Calculated distance to the site's neighbours, substitution energy and maximum gap near the Fermi level of titanium-doped crystals

Using VASP with r2SCAN, we calculated the distance to the site's neighbours, substitution energy and maximum gap near the Fermi level of 15 titanium-doped crystals. The table summarizes the values.

```
crystal   crystal structure                      defect  mean distance to neighbours (Å)  substitution energy (eV)  max. gap near the Fermi level (eV)
Al2O3                  R-3c  Ti-doped, cell of 40 atoms                            2.021                      1.64                               4.375
YNbO4                  C2/c  Ti-doped, cell of 24 atoms                            1.867                      2.04                               3.850
Zr3HfO8                Pmm2  Ti-doped, cell of 24 atoms                            1.885                      1.48                               3.844
ZrHfO4                   Pc  Ti-doped, cell of 24 atoms                            2.094                      1.66                               3.382
BiVO4              I4_1/amd  Ti-doped, cell of 36 atoms                            1.820                      0.84                               2.488
KLiNb2O6                 C2  Ti-doped, cell of 30 atoms                            1.951                      1.25                               2.268
SrBi2O6               P-31m  Ti-doped, cell of 27 atoms                            1.976                     −5.05                               1.554
Cs2ZrI6               Fm-3m  Ti-doped, cell of 36 atoms                            2.770                      1.34                               1.335
VMnCuO4                Cmcm  Ti-doped, cell of 28 atoms                            1.834                     −1.00                               0.922
YScAl2N4               P2/m  Ti-doped, cell of 32 atoms                            2.180                      1.04                               0.827
KFeSe2                 C2/c  Ti-doped, cell of 32 atoms                            2.405                     −2.11                               0.771
YScAlN3                  Cm  Ti-doped, cell of 24 atoms                            2.195                      0.81                               0.681
GaAgTe2               I-42d  Ti-doped, cell of 32 atoms                            2.687                     −0.30                               0.434
Sc5AlN6                C2/m  Ti-doped, cell of 24 atoms                            2.148                      0.33                               0.406
InN                wurtzite  Ti-doped, cell of 36 atoms                            1.960                     −3.10                               0.403
```

The maximum gap near the Fermi level and the substitution energy mostly move in the same direction. A crystal with a larger maximum gap near the Fermi level usually also has a higher substitution energy. Compare Ti-doped SrBi2O6 and Ti-doped YScAlN3: the maximum gap near the Fermi level is larger for Ti-doped SrBi2O6 (1.554 eV as opposed to 0.681 eV), yet the substitution energy of Ti-doped SrBi2O6 is lower, at −5.05 eV against 0.81 eV.